## Crystals of space group P3m1 that contain sulfur: elastic constant C13, shear modulus, elastic constant C11 and Poisson's ratio

Calculated with PET-MAD-S 1.6 in UPET, the elastic constant C13, shear modulus, elastic constant C11 and Poisson's ratio of 11 crystals of space group P3m1 that contain sulfur are collected in the table below. Whether every one of these crystals can actually be made is not something these calculations can show. Some of them exist only on paper.

\begin{tabular}{lrrrr}
\hline
crystal & C13 (GPa) & shear modulus (GPa) & C11 (GPa) & Poisson's ratio \\
\hline
Hg4SeS3 & 38 & 12.9 & 69.7 & 0.3843 \\
Hg3TeSeS & 31 & 13.0 & 65.9 & 0.3655 \\
MgHg7Se2S6 & 38 & 13.6 & 71.9 & 0.3799 \\
Cd6TeSe3S2 & 36 & 15.5 & 71.5 & 0.3579 \\
Cd3TeSeS & 32 & 15.5 & 70.6 & 0.3489 \\
Zn2CdHg3S6 & 45 & 18.0 & 81.1 & 0.3655 \\
MgCu7Se2S6 & 64 & 18.8 & 111.5 & 0.3941 \\
SnPb2TeS2 & 39 & 23.8 & 77.8 & 0.2916 \\
MgZnSeS & 36 & 24.2 & 95.6 & 0.3210 \\
MgZn6HgS8 & 44 & 27.2 & 106.8 & 0.3264 \\
Zn3TeSeS & 33 & 29.4 & 103.5 & 0.2858 \\
\hline
\end{tabular}

Where the elastic constant C11 is higher, the shear modulus is usually higher too. The tendency does not hold for MgCu7Se2S6 and MgZnSeS. Of the two, MgCu7Se2S6 has the higher elastic constant C11 (111.5 GPa against 95.6 GPa), while its shear modulus is lower: 18.8 GPa against 24.2 GPa.